### Calculated formation energy, maximum zone-centre phonon frequency without LO shift and minimum optical phonon frequency: crystals of space group Fmm2

Calculated formation energy, maximum zone-centre phonon frequency without LO shift and minimum optical phonon frequency of 13 crystals of space group Fmm2 are given below. Method: MACE-MPA-0. Program: MACE.

```
crystal       formation energy (eV/atom)  max. phonon at Γ, no LO shift (cm⁻¹)  min. optical phonon at Γ (cm⁻¹)
Si3SnO8                           -2.553                               1153.79                             -136
La3Lu3Ga2O10                      -2.921                                614.51                             -166
W3Si5Ge                           -0.283                                394.29                              120
Al3Cu2Ir                          -0.255                                378.59                              -45
Al3Cu2Rh                          -0.310                                369.02                              -36
Cs2Sr8Si3S5                       -0.960                                365.88                              -26
Al3Cu2Pt                          -0.329                                352.45                               36
Ga4TeSeS2                         -0.404                                337.56                              -51
In4TeSeS2                         -0.396                                303.09                              -40
MnFe4Co2                           0.020                                267.92                               52
Al3InAu2                          -0.155                                256.30                               20
Zn2Al3In                           0.108                                249.38                               57
Nb2WMo2                           -0.045                                233.43                               71
```

Zn2Al3In has the highest formation energy in the table (0.108 eV/atom), La3Lu3Ga2O10 the lowest (-2.921 eV/atom). Crystals with a higher minimum optical phonon frequency mostly have a higher formation energy as well. Compare W3Si5Ge and MnFe4Co2: minimum optical phonon frequency 120 cm⁻¹ against 52 cm⁻¹, formation energy -0.283 eV/atom against 0.020 eV/atom. Here the higher minimum optical phonon frequency comes with a formation energy that is lower. Phonon frequencies are listed with imaginary values shown as negative numbers. Any negative value therefore indicates that the structure is unstable in this form. Whether each crystal can be synthesized is not established by these calculations, and some are known only on paper.